Calculated densities for crystals that contain germanium

Using VASP with PBE, we computed the densities of 11 crystals that contain germanium. The table gives the values. We did not compute the mean atomic mass. It was obtained from the chemical formula.

\begin{tabular}{lrr}
\hline
crystal & mean atomic mass (u) & density (g/cm³) \\
\hline
Co2Pt2SiGe3 (Pm) & 94.25 & 10.619 \\
NiPdGe (P3m1) & 79.25 & 9.251 \\
TiTa2Si4Ge2 (C222) & 74.15 & 8.168 \\
TiTa2Si4Ge2 (C2) & 74.15 & 8.166 \\
GeSnPb2Cl8 (P2/m) & 74.11 & 4.441 \\
Ca3LaGe8 (P-4m2) & 70.02 & 4.780 \\
Co2Pd2Si3Ge (Pm) & 60.95 & 7.367 \\
ZrTiSiGe (Pm) & 59.95 & 5.864 \\
Si5Ge7 (P3) & 54.07 & 4.046 \\
Rb2Ge2H5Br (P4/mmm) & 40.11 & 3.485 \\
NbGeO4 (R-3m) & 38.26 & 6.170 \\
\hline
\end{tabular}

As a tendency, a higher density went with a higher mean atomic mass in this table. The trend did not hold for NbGeO4 and GeSnPb2Cl8: NbGeO4 had the higher density (6.170 g/cm³, against 4.441 g/cm³ for GeSnPb2Cl8), but its mean atomic mass, 38.26 u, was lower than that of GeSnPb2Cl8, 74.11 u. For GeSnPb2Cl8 the mean atomic mass was higher than for NbGeO4, yet the density was lower. This followed from the volume per atom, which was 27.7 Å³ for GeSnPb2Cl8 and 10.3 Å³ for NbGeO4.